Below, the gap between filled and empty levels and maximum atomic spin moment are listed for 6 point defects in crystals that contain carbon. These values were obtained from calculations with r2SCAN in VASP 6.6.1.

```
crystal  crystal structure                                    defect  gap between filled and empty levels (eV)  max. spin moment of an atom (μB)
SiC               wurtzite                                  4.17% Au                                      0.55                              0.58
C                        –                           3.12% Li, sheet                                      0.51                              0.48
GeC                   P3m1                                    20% Sb                                      0.74                              0.42
MgCN2                 R-3m  far pair of Ge dopants, cell of 64 atoms                                      0.48                              0.30
HfSiC2                P3m1                                   5.56% P                                      0.00                              0.17
CuBC4N4              P-43m                Ga-doped, cell of 40 atoms                                      0.00                              0.16
```

The maximum atomic spin moment and the gap between filled and empty levels broadly rise together: the crystals with a larger maximum atomic spin moment mostly have a larger gap between filled and empty levels. Against this tendency, SiC with 4.17% Au has a larger maximum atomic spin moment than GeC with 20% Sb (0.58 μB against 0.42 μB) and still a smaller gap between filled and empty levels (0.55 eV against 0.74 eV).